**Young's modulus and elastic constant C44, crystals that contain tungsten**

17 crystals that contain tungsten. Columns: Young's modulus and elastic constant C44. Values calculated with PET-OMat-S, run in UPET. Mean atomic mass: taken from the formula, not computed. These calculations do not show whether all of these crystals can be made. Some exist only on paper.

```
crystal,Young's modulus (GPa),C44 (GPa),mean atomic mass (u)
NbWB4 (P-6m2),484,214.5,53.3
NbW3CN3 (P3m1),426,117.5,87.3
TaCr2WN2 (P4mm),379,110.4,82.8
CoW15 (Pm-3m),335,132.9,176.0
TiCo6W (P4/mmm),310,173.0,73.2
Hf3Al2W3C4 (P3m1),291,148.9,99.1
Zr3Al2W3C4 (P-3m1),272,133.2,77.3
TiCo8W3 (P3m1),264,76.9,89.2
TaAlW2Mo4 (R-3m),227,75.4,119.9
V2Ni9W (R3m),225,70.5,67.8
VWSi (I4mm),223,77.5,87.6
WSeO2 (P4/mmm),220,47.0,73.7
Al5AgWMo (P4/mmm),217,85.9,65.3
Ti2Fe8WMo (P3m1),197,67.1,68.5
Nb3W5 (R32),192,100.3,149.7
Zr2Fe8WMo (P3m1),150,52.6,75.7
Nb3W (P4/mmm),59,9.8,115.6
```

- Where the Young's modulus is higher, the elastic constant C44 is mostly higher too.
- Exception: V2Ni9W has the higher Young's modulus (225 GPa vs 192 GPa for Nb3W5), but its elastic constant C44 is lower (70.5 GPa vs 100.3 GPa).
- The highest Young's modulus belongs to NbWB4 (484 GPa) and the lowest to Nb3W (59 GPa).